# Electron affinity, surface energy and minimum direct gap across films that contain oxygen

Here we have 10 films that contain oxygen, and the table gives their electron affinity, surface energy and minimum direct gap as we calculate them with r2SCAN in VASP.

| crystal | crystal structure | film | electron affinity (eV) | surface energy (J/m²) | minimum direct gap (eV) |
|---|---|---|---|---|---|
| SiO2(010) | Cc | 4.4 Å | 2.4 | 0.66 | 6.339 |
| BaCeO3(001) | Pnma | 12.4 Å | 3.0 | 0.93 | 2.296 |
| NaCoO2(11-20) | R-3m | 10.1 Å | 3.2 | 2.06 | 0.515 |
| CuPbAsO4(010) | P-1 | 11.4 Å | 3.4 | 0.31 | 2.310 |
| TaAlO4(001) | P2/c | 7.3 Å | 3.5 | 1.79 | 3.434 |
| Li2TaNbO6(11-20) | R-3 | 10.3 Å | 3.6 | 1.17 | 3.665 |
| YAsO4(110) | I4_1/amd | 7.5 Å | 3.7 | 1.00 | 4.232 |
| TiGeO4(100) | I-4m2 | 5.6 Å | 4.4 | 0.88 | 2.792 |
| ZnCdO2(11-20) | P3m1 | 10.1 Å | 4.8 | 0.80 | 0.973 |
| SnO2(0001) | P3_221 | 8.4 Å | 5.4 | 0.61 | 2.414 |

SnO2(0001) has the largest electron affinity in the table, 5.4 eV, and SiO2(010) has the smallest, 2.4 eV. In this table, electron affinity and surface energy don't track each other in any clear way.